Band gap and density computed for crystals of four elements

For 8 crystals of four elements, the table reports band gap and density as obtained from calculations with SCAN. These calculations were carried out in VASP 6.6.1. The mean atomic mass is included for reference. It is obtained from the formula rather than computed.

```
crystal     structure  mean atomic mass (u)  band gap (eV)  density (g/cm³)
ScHf5FeSb2       Amm2                 137.4           0.00           11.258
Mn2NiPtSb2      P-62m                 101.2           0.00            9.695
ZrHfSO           P3m1                  79.4           0.00            9.084
CdHgTeSe         Pmm2                 129.9           0.00            6.810
SrTi2PbO6       Fm-3m                  48.7           2.31            6.721
AlGa3In2N6         Cm                  45.8           1.35            6.085
MgZnCd2O4        Amm2                  47.3           0.89            5.401
KGaSiO4          P6_3                  28.7           4.58            3.240
```

Across the table, the density is highest for ScHf5FeSb2 and lowest for KGaSiO4. The two values are 11.258 g/cm³ and 3.240 g/cm³. The data show a tendency for the density and the mean atomic mass to move together. A crystal with a higher density mostly has a higher mean atomic mass. Mn2NiPtSb2 runs against this tendency when compared with CdHgTeSe. Its density is higher, with 9.695 g/cm³ as opposed to 6.810 g/cm³. Its mean atomic mass, however, is lower, with 101.2 u as opposed to 129.9 u. CdHgTeSe is less dense than Mn2NiPtSb2 despite its heavier atoms. The explanation lies entirely in atomic volume. The volume per atom is 31.67 Å³ for CdHgTeSe and 17.33 Å³ for Mn2NiPtSb2. The mean density is 6.111 g/cm³ over the 4 crystals that contain oxygen. Over all other crystals it is 8.462 g/cm³.